### Calculated minimum optical phonon frequency, c-axis lattice thermal conductivity at 300 K and maximum zone-centre phonon frequency without LO shift for crystals of space group P4/nmm

For this exercise we calculated the minimum optical phonon frequency, c-axis lattice thermal conductivity at 300 K and maximum zone-centre phonon frequency without LO shift of 17 crystals of space group P4/nmm with PBEsol, using VASP 6.6.1, and collected the results in the table.

```
crystal	min. optical phonon at Γ (cm⁻¹)	c-axis lattice thermal conductivity at 300 K (W/(m K))	max. phonon at Γ, no LO shift (cm⁻¹)
RbNaS	65	1.3	221.25
KLiSe	91	2.1	370.16
CsLiS	60	1.0	382.27
LaSCl	-51	2.6	293.24
KMgBi	55	0.9	248.98
CsKS	45	0.6	186.73
LaClO	116	2.1	461.01
RbCaSb	46	0.8	196.84
KMgAs	99	1.6	295.48
ScInN2	114	9.5	585.52
LaSF	90	4.5	335.35
CsLiSe	56	0.8	346.56
KMgP	107	1.9	341.48
KLiS	111	2.2	410.41
RbLiSe	68	1.2	357.61
CsCdP	58	0.9	247.69
RbCaAs	46	0.8	222.29
```

The c-axis lattice thermal conductivity at 300 K ranges from 0.6 W/(m K) for CsKS to 9.5 W/(m K) for ScInN2. Compare the minimum optical phonon frequency with the c-axis lattice thermal conductivity at 300 K: where one is higher, the other is usually higher too.

A counterexample is found in CsLiS and LaSCl: 60 cm⁻¹ against -51 cm⁻¹ in minimum optical phonon frequency, so CsLiS has the higher minimum optical phonon frequency, but 1.0 W/(m K) against 2.6 W/(m K) in c-axis lattice thermal conductivity at 300 K, so its c-axis lattice thermal conductivity at 300 K is lower. Another case that goes against the trend involves LaClO and LaSF. Although the minimum optical phonon frequency of LaClO (116 cm⁻¹) is higher than that of LaSF (90 cm⁻¹), the c-axis lattice thermal conductivity at 300 K of LaClO (2.1 W/(m K)) is lower than that of LaSF (4.5 W/(m K)). The phonon frequencies listed here include negative numbers. These should be read as imaginary frequencies, which mean that this form of the structure is not stable.